# Films with (110) faces that contain hydrogen: minimum direct gap, ionisation energy and surface energy

Below are 7 films with (110) faces that contain hydrogen. For each, the table gives minimum direct gap, ionisation energy and surface energy, calculated with r2SCAN in GPAW.

| crystal | crystal structure | film | minimum direct gap (eV) | ionisation energy (eV) | surface energy (J/m²) |
|---|---|---|---|---|---|
| NaHS(110) | P2_1/m | 8.7 Å | 3.9 | 5.245 | 0.172 |
| NaLiSiH6(110) | F-43m | 5.0 Å | 2.8 | 5.196 | 0.407 |
| CsH(110) | CsCl type | 15.8 Å | 3.2 | 3.028 | 0.196 |
| Na2PtH6(110) | Fm-3m | 7.7 Å | 4.2 | 6.469 | 0.315 |
| SrCaOsH6(110) | F-43m | 10.4 Å | 2.3 | 4.052 | 0.801 |
| SrH2(110) | fluorite | 8.3 Å | 2.1 | 3.620 | 0.535 |
| H4BrN(110) | P-43m | 8.4 Å | 4.3 | 5.802 | 0.206 |

Ionisation energy spans from 3.028 eV for CsH(110) to 6.469 eV for Na2PtH6(110). So Na2PtH6(110) has the highest ionisation energy and CsH(110) the lowest ionisation energy. Minimum direct gap and ionisation energy tend to move together. Where the minimum direct gap is larger, the ionisation energy is mostly higher. Take CsH(110) and SrCaOsH6(110). CsH(110) has the larger minimum direct gap, 3.2 eV against 2.3 eV. But its ionisation energy is lower, 3.028 eV against 4.052 eV. Group the crystals by whether they contain sodium. There are 3 that do, with a mean ionisation energy of 5.637 eV. The others have a mean of 4.125 eV.